For 11 crystals of space group P4/mmm that contain bromine we have calculated the minimum direct gap, density and mean nearest-neighbour distance with PBEsol, using Quantum ESPRESSO, and the results are collected in the following table. The mean atomic mass in the table is not a result of the calculations but follows directly from the formula.

```
crystal	mean atomic mass (u)	minimum direct gap (eV)	density (g/cm³)	mean nearest-neighbour distance (Å)
Cs3NaIBrCl2	87	3.587	3.4	3.395
NaLiBr2	47	4.361	3.4	2.853
CsRbIBr	106	3.838	3.6	3.601
CsNaPb2Br6	105	1.474	4.3	3.156
CsPbBrCl2	98	1.526	4.4	3.067
Cs2BrCl	95	4.697	4.4	3.600
CsRbPb2Br6	111	1.415	4.6	3.171
Cs2CdPbBr6	106	1.856	4.8	3.003
Sc2BiBrO4	55	2.386	5.1	2.170
TlPbI2Br	149	1.083	5.6	3.243
Tl2IBr	154	1.474	6.7	3.365
```

On the whole, crystals with a larger minimum direct gap tend to have a lower mean atomic mass, although the trend is not without exceptions. Looking closely, CsRbIBr and CsPbBrCl2 do not fit the pattern. The minimum direct gap is 3.838 eV for CsRbIBr and 1.526 eV for CsPbBrCl2, while the mean atomic mass is 106 u for CsRbIBr and 98 u for CsPbBrCl2, so the mean atomic mass of CsRbIBr is higher. The minimum direct gap is largest for Cs2BrCl, where it reaches 4.697 eV, and smallest for TlPbI2Br, where it comes to 1.083 eV. Averaging over the 5 crystals that contain lead, we obtain a minimum direct gap of 1.471 eV, whereas the rest of the table gives 3.390 eV.